Maximum shift of a host atom, density of states near the Fermi level, outward shift of the neighbours and defect formation energy for a set of antimony vacancies in crystals that contain antimony

For 13 antimony vacancies in crystals that contain antimony, the maximum shift of a host atom, density of states near the Fermi level, outward shift of the neighbours and defect formation energy were calculated with PBE, using VASP 6.6.1. The values are collected below.

```
crystal     crystal structure                                       defect  max. shift of a host atom (Å)  DOS within 0.4 eV of the Fermi level (states/eV per atom)  mean outward shift of neighbours (Å)  defect formation energy (eV)
SrHfCu2Sb4               P4mm   Sb vacancy (site 2 of 3), cell of 31 atoms                            0.6                                                      0.367                                 −0.54                          0.69
Ga2SbAs                   R3m                 Sb vacancy, cell of 27 atoms                            0.6                                                      0.143                                 −0.32                          2.17
In3Sb2P                  P3m1   Sb vacancy (site 1 of 2), cell of 23 atoms                            1.0                                                      0.193                                 −0.21                          1.92
AlGa2Sb2P                P3m1  Sb vacancy (next to 4 Ga), cell of 23 atoms                            0.4                                                      0.161                                 −0.21                          2.25
AlInSbP                   R3m                 Sb vacancy, cell of 27 atoms                            1.2                                                      0.337                                 −0.16                         −0.11
SbAs4                    C2/m                 Sb vacancy, cell of 29 atoms                            0.4                                                      0.250                                 −0.13                          0.90
GaSb                    I-4m2                 Sb vacancy, cell of 31 atoms                            0.2                                                      0.446                                 −0.10                          0.90
Ag3Sb                    Pmm2                 Sb vacancy, cell of 31 atoms                            0.3                                                      0.328                                 −0.09                          0.26
BiSb3Te6                   Cm   Sb vacancy (site 2 of 3), cell of 29 atoms                            0.6                                                      0.241                                  0.07                          1.27
NiSb2                    Pnnm                 Sb vacancy, cell of 23 atoms                            0.2                                                      0.499                                  0.08                          1.43
Na4PtRuSb4               C2/m                 Sb vacancy, cell of 29 atoms                            0.6                                                      0.512                                  0.14                          1.29
PdPtBiSb                 P3m1                 Sb vacancy, cell of 35 atoms                            0.3                                                      0.515                                  0.17                          1.49
BaHfBiSb                  R3m                 Sb vacancy, cell of 27 atoms                            0.4                                                      0.406                                  0.38                          2.80
```

The outward shift of the neighbours is largest for the Sb vacancy in BaHfBiSb (0.38 Å) and smallest for the Sb vacancy in SrHfCu2Sb4 (−0.54 Å). Crystals with a larger outward shift of the neighbours mostly have a higher density of states near the Fermi level as well, though not in every case. Compare the Sb vacancy in BiSb3Te6 and the Sb vacancy in SrHfCu2Sb4: the outward shift of the neighbours is 0.07 Å for the Sb vacancy in BiSb3Te6 and −0.54 Å for the Sb vacancy in SrHfCu2Sb4, while the density of states near the Fermi level is 0.241 states/eV per atom and 0.367 states/eV per atom. So here the larger outward shift of the neighbours goes with the lower density of states near the Fermi level. Split by whether they contain bismuth, the crystals give mean outward shifts of the neighbours of 0.21 Å (the 3 that do) and −0.15 Å (the rest). The defects are neutral, and their energies are for atoms exchanged with the pure elements.